Below are 7 sheets that contain chromium. For each, the maximum atomic spin moment, ionisation energy and mean nearest-neighbour distance were calculated with r2SCAN+rVV10, using the unnamed plane-wave code.

```
crystal              form  max. spin moment of an atom (μB)  ionisation energy (eV)  mean nearest-neighbour distance (Å)
CrClO            3 layers                               2.4                   6.394                                2.088
Cr2InFeI4O4  single layer                               3.8                   5.390                                2.260
VCrP2Se8     single layer                               2.9                   5.405                                2.262
CrCl3        single layer                               2.7                   7.411                                2.346
CrSBr        single layer                               2.8                   6.552                                2.427
CrSiTe3          2 layers                               3.2                   5.256                                2.522
CrBr2            2 layers                               3.6                   5.265                                2.538
```

Of all entries, CrCl3 has the highest ionisation energy (7.411 eV). At the other end stands CrSiTe3, with 5.256 eV. Crystals with a larger maximum atomic spin moment tend to have a lower ionisation energy. The rule is not strict. Not every pair follows this. Cr2InFeI4O4 has a maximum atomic spin moment of 3.8 μB, and CrSiTe3 one of 3.2 μB. The ionisation energy of Cr2InFeI4O4 is higher, however, at 5.390 eV compared with 5.256 eV.